This table lists density of states near the Fermi level, surface energy and mean nearest-neighbour distance for 10 films that contain hafnium, all calculated with PBE in VASP.

<table>
<tr><th>crystal</th><th>crystal structure</th><th>film</th><th>DOS within 0.2 eV of the Fermi level (states/eV per atom)</th><th>surface energy (J/m²)</th><th>mean nearest-neighbour distance (Å)</th></tr>
<tr><td>HfWTe8(100)</td><td>P422</td><td>13.2 Å</td><td>0.568</td><td>0.145</td><td>2.86</td></tr>
<tr><td>HfSiTe(100)</td><td>P4/nmm</td><td>3.7 Å</td><td>0.847</td><td>1.301</td><td>2.72</td></tr>
<tr><td>HfGa(11-20)</td><td>WC type</td><td>9.4 Å</td><td>0.863</td><td>1.323</td><td>2.84</td></tr>
<tr><td>HfMoN2(11-20)</td><td>P-6m2</td><td>9.0 Å</td><td>0.629</td><td>1.336</td><td>2.11</td></tr>
<tr><td>Zr2HfN3(110)</td><td>I4/mmm</td><td>4.6 Å</td><td>0.471</td><td>1.430</td><td>2.21</td></tr>
<tr><td>HfC(001)</td><td>rock salt</td><td>20.9 Å</td><td>0.114</td><td>1.722</td><td>2.29</td></tr>
<tr><td>HfNi(001)</td><td>Cmcm</td><td>8.1 Å</td><td>0.870</td><td>1.990</td><td>2.57</td></tr>
<tr><td>HfTiSi2(010)</td><td>Pmc2_1</td><td>15.4 Å</td><td>0.626</td><td>2.363</td><td>2.52</td></tr>
<tr><td>HfTiN(010)</td><td>Cmmm</td><td>11.3 Å</td><td>0.848</td><td>2.574</td><td>2.14</td></tr>
<tr><td>HfTiN2(100)</td><td>P4/nmm</td><td>6.3 Å</td><td>0.541</td><td>2.624</td><td>2.08</td></tr>
</table>

Crystals with a higher surface energy mostly have a smaller mean nearest-neighbour distance. It doesn't hold for HfTiSi2(010) compared with HfMoN2(11-20). Its surface energy is higher (2.363 J/m² against 1.336 J/m²), yet its mean nearest-neighbour distance, at 2.52 Å, is larger than that of HfMoN2(11-20), at 2.11 Å. HfGa(11-20) and HfMoN2(11-20) have nearly the same surface energy, 1.323 J/m² and 1.336 J/m², but their mean nearest-neighbour distance differs clearly: 2.84 Å against 2.11 Å.